Computed longitudinal speed of sound and shear modulus for crystals of space group P4/mbm

The table covers 13 crystals of space group P4/mbm. Each row gives the longitudinal speed of sound and shear modulus as calculated with PET-OMat-S in UPET 0.3.1.

| crystal | longitudinal speed of sound (km/s) | shear modulus (GPa) |
|---|---|---|
| Ge2Sn3 | 3.1 | 12 |
| Ga3Ge2 | 3.6 | 17 |
| Lu2Pd2Sn | 3.6 | 37 |
| Lu2Pd2Si | 3.7 | 32 |
| Gd2AgGe2 | 3.8 | 38 |
| Lu2AgGe2 | 4.0 | 54 |
| Hf3Ga2 | 4.3 | 66 |
| Li2Sc2Sn | 4.3 | 17 |
| Y2AgGe2 | 4.6 | 46 |
| TiTa2Si2 | 5.9 | 117 |
| Ti2PtSi2 | 6.0 | 90 |
| Ti2IrSi2 | 6.4 | 106 |
| Zr2CrB2 | 7.0 | 113 |

The extremes of the longitudinal speed of sound are Zr2CrB2 at 7.0 km/s and Ge2Sn3 at 3.1 km/s. There is a tendency for the longitudinal speed of sound to be higher where the shear modulus is higher. Lu2Pd2Sn has a higher shear modulus than Li2Sc2Sn (37 GPa vs. 17 GPa), yet the longitudinal speed of sound of Lu2Pd2Sn is lower: 3.6 km/s vs. 4.3 km/s. The mean longitudinal speed of sound is 6.1 km/s among the 3 crystals that contain titanium and 4.2 km/s among the others.